**Table of bulk modulus and shear modulus for crystals that contain selenium**

The following table holds calculated values of the bulk modulus and shear modulus for 11 crystals that contain selenium. The calculations were done with SevenNet-l3i5 in SevenNet. No calculation was needed for the mean atomic mass, since it follows from the formula.

```
crystal          structure  bulk modulus (GPa)  mean atomic mass (u)  shear modulus (GPa)
Mg3ZnSe2S2          P4/mmm               72.81                 45.04                37.44
MgZnAl4Se8           F-43m               67.31                 59.24                26.84
Na3CaLuSe4           P-43m               31.02                 66.66                11.23
NbCu3Se3S              R3m               36.50                 69.06                15.58
Ga2CuAgTe2SeS           P1               49.14                 84.64                16.98
Ge5Te3SeS               Cm               27.17                 85.70                12.42
Zn2Cd2TeSe3           Pmm2               47.29                 90.01                16.95
MgHg2SeS2             P3m1               45.53                 94.76                14.83
CdSe           zinc blende               44.59                 95.69                13.74
CdPbSeS             P4/mmm               57.03                107.66                26.50
Pt4Se3S              Pm-3m              137.89                131.16                33.10
```

The shear modulus ranges from 11.23 GPa for Na3CaLuSe4 to 37.44 GPa for Mg3ZnSe2S2. Where the shear modulus is higher, the bulk modulus is mostly higher too. This does not hold for Mg3ZnSe2S2 and Pt4Se3S. The shear modulus of Mg3ZnSe2S2 is higher (37.44 GPa against 33.10 GPa), but its bulk modulus is lower, at 72.81 GPa against 137.89 GPa. Averaged over the 3 crystals that contain zinc, the shear modulus comes to 27.08 GPa. The other crystals give a mean of 18.05 GPa.